# Table of band gaps for crystals of space group Cm

The table below lists the band gaps of 7 crystals of space group Cm, as calculated with PBEsol+D3(BJ) in SIESTA 5.4.2. All structures were relaxed beforehand with PBE+D3(BJ), and these geometries were kept for the present calculations. Mean atomic masses were derived from the formulas and are not outputs of the calculations.

| crystal | mean atomic mass (u) | band gap (eV) |
|---|---|---|
| Ga3In3TeSe5 | 89.7 | 0.395 |
| BiSb5Te9 | 131.1 | 0.000 |
| Sn4SeS7 | 64.9 | 0.951 |
| Ga3In3Se4S2 | 77.8 | 0.512 |
| In6TeSe4S | 97.0 | 0.657 |
| GaInSeS | 73.9 | 0.681 |
| GeSnBi4Te8 | 146.3 | 0.212 |

When the crystals are compared in pairs, the one with the larger band gap usually has the lower mean atomic mass. Compare In6TeSe4S and Ga3In3TeSe5: the band gap is larger for In6TeSe4S (0.657 eV against 0.395 eV), whereas the mean atomic mass of In6TeSe4S is higher (97.0 u against 89.7 u). This does not follow the tendency.